## Computed data for point defects in crystals that contain sulfur: distance to the site's neighbours and maximum gap near the Fermi level

All values in the table were calculated with r2SCAN in the unnamed plane-wave code and give the distance to the site's neighbours and maximum gap near the Fermi level of 7 point defects in crystals that contain sulfur.

| crystal | crystal structure | defect | mean distance to neighbours (Å) | max. gap near the Fermi level (eV) |
|---|---|---|---|---|
| AlAgS2 | P3m1 | Cd-doped, cell of 36 atoms | 2.661 | 2.020 |
| Cu2S | P4_32_12 | 12.5% P | 2.269 | 0.815 |
| Cd4Te3S | Pmm2 | Cl-doped, cell of 32 atoms | 2.869 | 0.898 |
| Mg2ZnSe2S | Cmc2_1 | Cd-doped, cell of 48 atoms | 2.579 | 3.068 |
| CuInS2 | P-4m2 | 10% Zn | 2.348 | 0.486 |
| Zr2SN2 | P6_3/mmc | 12.5% As | 3.022 | 0.779 |
| Cd2TeS | P3m1 | 25% Sb, +3% biaxial strain in the (0001) plane | 2.781 | 0.660 |

The maximum gap near the Fermi level is largest for Cd-doped Mg2ZnSe2S (3.068 eV) and smallest for CuInS2 with 10% Zn (0.486 eV). In this set, the distance to the site's neighbours does not follow the maximum gap near the Fermi level in any clear way.